The table collects PBE results from GPAW with local orbitals for the band gaps of 15 crystals of space group R-3m. A relaxation with PBEsol provides the crystal structures used here. The calculations do not produce the mean atomic mass, which follows from the chemical formula.

| crystal | band gap (eV) | mean atomic mass (u) |
|---|---|---|
| Bi | 0.0 | 208.98 |
| Pb2TeSe | 0.5 | 155.24 |
| CdPbTe2 | 0.0 | 143.70 |
| Pb2TeS | 0.5 | 143.51 |
| Cd2TeSe | 0.0 | 107.85 |
| Ge2TeSe | 0.2 | 87.96 |
| NaSbSe2 | 0.7 | 75.67 |
| NaInSe2 | 1.1 | 73.94 |
| NaYSe2 | 1.8 | 67.46 |
| In2O3 | 0.6 | 55.53 |
| LiAgCl2 | 2.5 | 46.43 |
| ScAl3Cd2O8 | 2.5 | 34.19 |
| V2O3 | 0.0 | 29.98 |
| Sc2O3 | 2.1 | 27.58 |
| ScZn2Al3O8 | 3.6 | 27.48 |

The band gap separates Sc2O3 (2.1 eV) clearly from ScZn2Al3O8 (3.6 eV), even though their values of mean atomic mass are nearly equal at 27.58 u and 27.48 u. The mean atomic mass and the band gap run in opposite directions, with a higher mean atomic mass generally going with a smaller band gap. Compared with V2O3, NaSbSe2 has a higher mean atomic mass (75.67 u against 29.98 u) but a larger band gap (0.7 eV against 0.0 eV), contrary to the trend. Another exception involves Pb2TeSe and Cd2TeSe. The mean atomic mass of Pb2TeSe is higher, at 155.24 u compared with 107.85 u, but its band gap of 0.5 eV is larger than the 0.0 eV of Cd2TeSe. The mean band gap is 2.7 eV among the 3 crystals that contain scandium and 0.7 eV among the others.